**Table of substitution energy, distance to the site's neighbours, change in volume per atom and gap between filled and empty levels for point defects in crystals that contain chlorine**

This table gathers calculated substitution energy, distance to the site's neighbours, change in volume per atom and gap between filled and empty levels for 6 point defects in crystals that contain chlorine. The calculations were done in the unnamed code with r2SCAN+D3(BJ).

| crystal | crystal structure | defect | substitution energy (eV) | mean distance to neighbours (Å) | change in volume (%) | gap between filled and empty levels (eV) |
|---|---|---|---|---|---|---|
| BeCl2 | Ibam | Br-doped, cell of 30 atoms | 0.548 | 2.18 | 1.355 | 6.78 |
| CaCl2 | R-3m | Br-doped, cell of 48 atoms | 0.443 | 2.88 | 0.621 | 5.66 |
| ZrI2Cl2 | P2/c | Br-doped, cell of 30 atoms | 0.435 | 2.73 | 0.641 | 2.39 |
| SbI3Cl8 | P-1 | Se-doped, cell of 36 atoms | 1.403 | 2.45 | 0.921 | 0.72 |
| CdCl2 | P-4m2 | In-doped, cell of 24 atoms | 1.103 | 2.61 | 0.709 | 0.24 |
| K3I2Cl | P-3m1 | S-doped, cell of 24 atoms | 2.847 | 3.32 | -2.102 | 0.00 |

If we line the crystals up by change in volume per atom, they are lined up by distance to the site's neighbours in the opposite direction, with no crystal out of place. The distance to the site's neighbours spans from 2.18 Å for Br-doped BeCl2 to 3.32 Å for S-doped K3I2Cl.